Using FLEUR with PBEsol, we calculated the band gaps of 10 crystals that contain selenium. The table summarises these values. The mean atomic mass is not a calculated result. It follows directly from the chemical formula.

```
crystal     structure  band gap (eV)  mean atomic mass (u)
CdSe        rock salt          0.000                  95.7
GeSnPb2Se4     P4/mmm          0.000                 115.2
K2SeBr6         Fm-3m          1.489                  70.7
NiSbSe4          P2/m          0.000                  82.7
Mg3Zn2Se5        Immm          0.443                  59.9
InCuSe2          R-3m          0.000                  84.1
BaCu2Se2       I4/mmm          0.276                  84.5
BaSe2          I4/mmm          0.936                  98.4
ZnSe        NiAs type          0.000                  72.2
Pb7Se3S4          R3m          0.165                 129.7
```

For this set of crystals, the mean atomic mass and the band gap vary without any clear link between them.